## Crystals that contain sulfur: elastic constant C12 and Young's modulus

Below you will find 10 crystals that contain sulfur. Their elastic constant C12 and Young's modulus were computed with rVV10 in the unnamed plane-wave code.

| crystal | structure | C12 (GPa) | Young's modulus (GPa) |
|---|---|---|---|
| TaW3Se2S6 | P3m1 | 53.7 | 84.1 |
| GeSnSeS3 | P3m1 | 38.4 | 50.5 |
| GeSnSe2S2 | P3m1 | 37.8 | 42.1 |
| V2TeSe2S | P3m1 | 33.5 | 48.9 |
| MoSnSeS3 | P3m1 | 32.7 | 59.4 |
| ZrSnSeS3 | P3m1 | 29.5 | 50.5 |
| GeBi2Te2S2 | R3m | 29.2 | 45.7 |
| GaInSeS | P-6m2 | 24.0 | 40.8 |
| CrCu2S4 | P-42m | 17.4 | 40.9 |
| CrCo2S4 | P-42m | 16.0 | 40.8 |

On the whole, a higher elastic constant C12 goes with a higher Young's modulus in this table. Expect some exceptions. An example that breaks the pattern: GeSnSe2S2 (elastic constant C12 37.8 GPa, Young's modulus 42.1 GPa) and ZrSnSeS3 (elastic constant C12 29.5 GPa, Young's modulus 50.5 GPa). Although the elastic constant C12 of GeSnSe2S2 is higher, its Young's modulus is lower. The mean elastic constant C12 is 35.7 GPa for the 7 crystals that contain selenium and 20.9 GPa for all others. A calculated crystal is not always one that can be made. Some of the crystals here exist only on paper, and calculations like these cannot settle the question.